Layer spacing, mean nearest-neighbour distance and energy above the bulk for a set of sheets that contain tellurium

The table below gives the layer spacing, mean nearest-neighbour distance and energy above the bulk of 17 sheets that contain tellurium. All values were calculated with PET-MAD-S 1.6+D3(BJ) in UPET 0.3.1.

| crystal | form | layer spacing (Å) | mean nearest-neighbour distance (Å) | energy above the bulk (J/m²) |
|---|---|---|---|---|
| GaTeCl | 2 layers | 7.26 | 2.33 | 0.24 |
| Al2TeSe | 2 layers | 8.46 | 2.54 | 0.25 |
| HgPbTe2 | 3 layers | 8.51 | 2.89 | 0.27 |
| LaScTe3 | 3 layers | 10.35 | 2.89 | 0.27 |
| GaTe | 3 layers | 8.46 | 2.54 | 0.28 |
| ZnPbTeSe | 2 layers | 8.14 | 2.68 | 0.28 |
| In2TeSe | 3 layers | 8.61 | 2.74 | 0.28 |
| GaIn3Te4 | 2 layers | 8.72 | 2.73 | 0.29 |
| InTe | 3 layers | 8.81 | 2.81 | 0.30 |
| GaInTeSe | 3 layers | 8.42 | 2.63 | 0.30 |
| In2Te5 | 2 layers | 6.86 | 2.81 | 0.32 |
| In2Sb2Te3Se3 | 2 layers | 9.69 | 2.81 | 0.38 |
| Sb2TeSe2 | 3 layers | 9.83 | 2.90 | 0.38 |
| SbAsTe2S | 3 layers | 9.88 | 2.84 | 0.39 |
| InSbTe2Se | 2 layers | 9.98 | 2.89 | 0.39 |
| TaIrTe4 | 2 layers | 6.60 | 2.70 | 0.45 |
| ScSbTe2Se | 2 layers | 10.05 | 2.84 | 0.47 |

No crystal in the table exceeds the layer spacing of LaScTe3, which is 10.35 Å, and none falls below that of TaIrTe4, which is 6.60 Å. As a rule, the layer spacing is larger where the mean nearest-neighbour distance is larger, though the rule is not strict. One exception is In2Te5. Its mean nearest-neighbour distance is larger than that of Al2TeSe (2.81 Å against 2.54 Å), and still its layer spacing, at 6.86 Å, is smaller than that of Al2TeSe, at 8.46 Å. HgPbTe2 and In2Sb2Te3Se3 form a further exception. Of the two, HgPbTe2 has the larger mean nearest-neighbour distance, 2.89 Å versus 2.81 Å for In2Sb2Te3Se3. Its layer spacing, however, is smaller: 8.51 Å for HgPbTe2 and 9.69 Å for In2Sb2Te3Se3. If we separate the 5 crystals that contain antimony from the rest, their mean layer spacing is 9.89 Å, against 8.27 Å for the rest.